Densities of states near the Fermi level across crystals that contain bismuth, computed values

This report covers 6 crystals that contain bismuth. Their densities of states near the Fermi level were obtained from PBE+D4 calculations carried out with CP2K. Before these calculations, the structures had already been relaxed with PBE+D3(BJ). We list the mean atomic mass as well, but it is fixed by the formula and not computed in these runs.

| crystal | structure | DOS within 0.2 eV of the Fermi level (states/eV per atom) | mean atomic mass (u) |
|---|---|---|---|
| BiSe | rock salt | 0.706 | 143.98 |
| BiSe | zinc blende | 0.694 | 143.98 |
| BiSe | NiAs type | 0.496 | 143.98 |
| Bi3Se4 | R-3m | 0.390 | 134.69 |
| BiSe | P2_1/c | 0.335 | 143.98 |
| AuBiSeS | R3m | 0.260 | 129.25 |

The density of states near the Fermi level spans the range from 0.260 states/eV per atom for AuBiSeS to 0.706 states/eV per atom for BiSe (rock salt). Most crystals with a higher density of states near the Fermi level also show a higher mean atomic mass, but this holds as a tendency rather than a rule. Compare Bi3Se4 with BiSe (P2_1/c). Although Bi3Se4 has a higher density of states near the Fermi level (0.390 states/eV per atom versus 0.335 states/eV per atom), its mean atomic mass is lower (134.69 u versus 143.98 u).